This table collects the maximum zone-centre phonon frequency without LO shift, density, volume per atom and minimum optical phonon frequency of 12 crystals that contain barium. Each value was calculated in UPET 0.3.1 with PET-OMat-S.

```
crystal        structure  max. phonon at Γ, no LO shift (cm⁻¹)  density (g/cm³)  volume per atom (Å³)  min. optical phonon at Γ (cm⁻¹)
RbBa2PCl2          P-6m2                                252.62             3.47                  36.8                               29
Ba2CuI2Cl4        I4/mmm                                300.18             3.85                  35.1                              -28
BaSi2             P4_132                                329.64             4.14                  25.9                               53
BaHF        half-Heusler                                702.25             4.17                  20.9                              174
Ba2MnHgS4         P4/mmm                                330.64             4.48                  30.5                              -45
BaCaMn2O6          P-6m2                                658.91             4.76                  13.4                             -137
BaSrIn4P4          P-3m1                                272.38             4.83                  27.8                               38
Ba2AlAsSe6        P4/mmm                                233.42             5.19                  27.2                             -184
BaTiFe2O6             R3                                657.22             5.29                  12.3                              116
BaCu2O2         I4_1/amd                                593.66             5.78                  17.0                               47
Ba2La2CdO6        I4/mmm                                719.71             5.95                  19.3                             -144
Ba2VSbO6           Fm-3m                                735.42             6.50                  13.9                              118
```

Among these crystals, Ba2VSbO6 has the highest maximum zone-centre phonon frequency without LO shift, at 735.42 cm⁻¹, and Ba2AlAsSe6 the lowest, at 233.42 cm⁻¹. The table shows a tendency for the maximum zone-centre phonon frequency without LO shift to be lower in crystals whose volume per atom is larger. The trend does not hold for Ba2CuI2Cl4 and Ba2AlAsSe6. Although the volume per atom of Ba2CuI2Cl4 is larger, at 35.1 Å³ compared with 27.2 Å³, its maximum zone-centre phonon frequency without LO shift is higher: 300.18 cm⁻¹ against 233.42 cm⁻¹. Where the table shows a negative phonon frequency, the mode is imaginary. This implies that the structure is not a stable one as it stands.